## Calculated density and volume per atom of crystals of space group Immm

Calculated with PBE in VASP, the density and volume per atom of 12 crystals of space group Immm are collected in the table below. Mean atomic masses in the table follow directly from the formulas and are not results of the calculations.

| crystal | mean atomic mass (u) | density (g/cm³) | volume per atom (Å³) |
|---|---|---|---|
| InSbTe3 | 124 | 5.9 | 35.1 |
| SnTe | 123 | 6.2 | 32.9 |
| Cd3SnO | 94 | 6.3 | 24.8 |
| CaAlO | 28 | 2.1 | 22.1 |
| Zr2S | 72 | 6.0 | 19.9 |
| La2AlCo2C | 72 | 6.3 | 19.2 |
| ZnS | 49 | 4.5 | 18.1 |
| Y2Be2N | 42 | 4.5 | 15.4 |
| VAl3F | 30 | 3.3 | 15.3 |
| HfC5 | 40 | 4.8 | 13.7 |
| Mg2ZnO3 | 27 | 4.6 | 9.8 |
| LiTmH4 | 30 | 5.9 | 8.5 |

Among these crystals, InSbTe3 has the largest volume per atom, at 35.1 Å³, while LiTmH4 has the smallest, at 8.5 Å³. Taken over the whole table, a larger volume per atom is mostly found together with a higher mean atomic mass. An exception is Y2Be2N against CaAlO: Y2Be2N has the higher mean atomic mass of the two (42 u against 28 u), yet its volume per atom of 15.4 Å³ is smaller than that of CaAlO (22.1 Å³). Usually, PBE overestimates volumes slightly, and the densities are then slightly lower than measured.